Crystals of four elements: effective electron mass and formation energy

Using PBE in GPAW, we obtained the effective electron mass and formation energy of 17 crystals of four elements. The table shows them. Mean atomic masses are taken from the formula alone.

| crystal | structure | electron mass (mₑ) | formation energy (eV/atom) | mean atomic mass (u) |
|---|---|---|---|---|
| Cs2SnI5Cl | I4mm | 0.30 | −1.1484 | 117.16 |
| Cd7Te4Se2S | Cm | 0.05 | −0.5235 | 106.23 |
| LuY3Al2O9 | P31m | 0.41 | −3.2176 | 42.64 |
| RbAgAu6S4 | Cm | 0.37 | −0.1197 | 125.28 |
| Ba3HfTi2O9 | Cmmm | 0.69 | −3.1334 | 55.35 |
| La4Se3S2O2 | Amm2 | 0.42 | −2.1433 | 80.79 |
| Mg2TiGeO6 | R3 | 1.36 | −2.4996 | 26.51 |
| Na3LiBrCl3 | Ima2 | 0.47 | −1.7496 | 32.77 |
| Zn2Cd2Se3S | Fmm2 | 0.08 | −0.6715 | 78.07 |
| BaSrHf2O6 | P4/nbm | 0.55 | −3.3070 | 67.79 |
| Mg4Te2SeS | Pm | 0.21 | −1.0669 | 57.93 |
| Y4ZrHf3O14 | R-3m | 0.68 | −3.5081 | 54.83 |
| ScCrAu2O4 | P-3m1 | 0.85 | −1.7003 | 69.36 |
| HfCdSi2O7 | C2 | 0.49 | −2.6272 | 41.73 |
| ScInCu2O4 | P-31m | 0.63 | −1.7164 | 43.86 |
| NaLaHf2S6 | Amm2 | 0.39 | −1.5523 | 71.12 |
| YAgSO | Pmm2 | 0.47 | −1.6340 | 61.21 |

Formation energy and effective electron mass mostly run in opposite directions. A higher formation energy usually comes with a smaller effective electron mass. Compare ScCrAu2O4 with LuY3Al2O9. The formation energy of ScCrAu2O4 is higher, at −1.7003 eV/atom against −3.2176 eV/atom. But its effective electron mass is larger, at 0.85 mₑ against 0.41 mₑ.